Each row holds one of 15 point defects in crystals that contain molybdenum, together with its outward shift of the neighbours and maximum shift of a host atom. The values come from PET-MAD-S 1.6+D3(BJ) calculations run in UPET.

| crystal | crystal structure | defect | mean outward shift of neighbours (Å) | max. shift of a host atom (Å) |
|---|---|---|---|---|
| MgMoH2O5 | P-1 | Mo vacancy, cell of 35 atoms | -0.711 | 1.7 |
| MoTeS | P3m1 | S-on-Te antisite (site 4 of 4), cell of 36 atoms | -0.093 | 0.1 |
| WMo3Se5S3 | P3m1 | S-on-Se antisite (site 5 of 5), cell of 36 atoms | -0.044 | 0.0 |
| W3MoSe7S | P3m1 | Se vacancy (site 7 of 7), cell of 35 atoms | -0.020 | 0.1 |
| WMoP2Cl2 | P3m1 | Cl vacancy (next to 3 W), +2.25% biaxial strain in the (0001) plane, cell of 23 atoms | -0.012 | 0.0 |
| Mo3Se2S4 | – | S-on-Se antisite, sheet, cell of 36 atoms | -0.009 | 0.1 |
| Mo2TeSe2S | P3m1 | S vacancy, cell of 23 atoms | -0.001 | 0.0 |
| W3MoS8 | P-6m2 | W vacancy (site 2 of 2), cell of 47 atoms | 0.000 | 0.1 |
| WMoS4 | P-6m2 | Mo-on-W antisite, cell of 24 atoms | 0.002 | 0.0 |
| W4MoSe5S5 | Cm | Se-on-S antisite (site 4 of 5), cell of 30 atoms | 0.012 | 0.1 |
| Mo4Te2Se3S3 | Pm | Te vacancy (site 2 of 2), cell of 23 atoms | 0.013 | 0.1 |
| Mo4Se3S5 | Pm | Se-on-S antisite (site 4 of 5), cell of 24 atoms | 0.031 | 0.0 |
| Mo4TeSe4S3 | Cm | Se vacancy (site 4 of 4), cell of 23 atoms | 0.046 | 0.1 |
| WMoTe2SeS | Cm | Se-on-S antisite (site 1 of 2), cell of 24 atoms | 0.051 | 0.1 |
| WMoSe2S2 | P3m1 | S vacancy (site 1 of 4), cell of 35 atoms | 0.147 | 0.2 |

The largest outward shift of the neighbours in the table belongs to the S vacancy in WMoSe2S2, at 0.147 Å, and the smallest to the Mo vacancy in MgMoH2O5, at -0.711 Å. Between outward shift of the neighbours and maximum shift of a host atom there is no evident trend across the listed crystals. Of the entries, 10 contain selenium. Their mean outward shift of the neighbours is 0.023 Å, while the remaining crystals average -0.163 Å.